The table below lists the net spin moment per atom, lattice parameter c and lattice parameter b of 6 crystals of space group Aea2 that contain fluorine, as calculated with PBE+U in VASP. Not every crystal considered here is necessarily one that can be made, because calculations of this kind do not show this, and some exist only on paper.

\begin{tabular}{lrrr}
\hline
crystal & net moment per atom (μB) & c (Å) & b (Å) \\
\hline
BaSrFeF6 & 0.44 & 17.36 & 5.968 \\
BaSrCoF6 & 0.33 & 17.24 & 5.955 \\
BaCaMnF6 & 0.00 & 17.19 & 5.747 \\
BaSrNiF6 & 0.22 & 17.02 & 5.963 \\
SrCaMnF6 & 0.00 & 16.66 & 5.618 \\
SrCaNiF6 & 0.22 & 16.52 & 5.583 \\
\hline
\end{tabular}

A larger lattice parameter b is usually accompanied by a larger lattice parameter c in this table. Not every pair follows the trend. BaSrNiF6, whose lattice parameter b is larger than that of BaSrCoF6 (5.963 Å versus 5.955 Å), has a lattice parameter c of 17.02 Å, which is smaller than the 17.24 Å found for BaSrCoF6. Those 3 crystals in the table that contain calcium average 5.649 Å in lattice parameter b, while the others average 5.962 Å. Among the crystals in the table, BaSrFeF6 has the largest lattice parameter b, at 5.968 Å, while SrCaNiF6 has the smallest, at 5.583 Å.